The following values of volume per atom, shear modulus, bulk modulus and Debye temperature were computed for 9 crystals that contain hafnium. All calculations were performed with MACE-MPA-0 in MACE.

\begin{tabular}{lrrrrr}
\hline
crystal & structure & volume per atom (Å³) & shear modulus (GPa) & bulk modulus (GPa) & elastic Debye temperature (K) \\
\hline
HfNbC2 & Imma & 11.943 & 195.2 & 302.8 & 629.4 \\
HfTiN2 & P4/nmm & 10.786 & 137.2 & 262.8 & 561.8 \\
HfNb2CN2 & I4mm & 11.371 & 132.8 & 297.3 & 543.5 \\
Zr4HfN5 & I4/m & 12.126 & 128.3 & 255.5 & 564.7 \\
ZrHf2NbO8 & Cmmm & 12.801 & 84.4 & 203.7 & 486.6 \\
HfSnO3 & cubic perovskite & 14.214 & 71.3 & 165.2 & 408.8 \\
HfCdFe2Re2 & Pm & 15.649 & 64.2 & 172.8 & 289.1 \\
ScHfAlGa & Imma & 18.641 & 57.4 & 92.3 & 353.4 \\
Hf2TiWO8 & C222 & 13.548 & 44.2 & 155.4 & 346.1 \\
\hline
\end{tabular}

If the crystals are compared pairwise, the one with the higher Debye temperature mostly also has the higher shear modulus. The trend does not hold for Zr4HfN5 and HfTiN2: although Zr4HfN5 has the higher Debye temperature of the two (564.7 K against 561.8 K), its shear modulus of 128.3 GPa is lower than the 137.2 GPa of HfTiN2.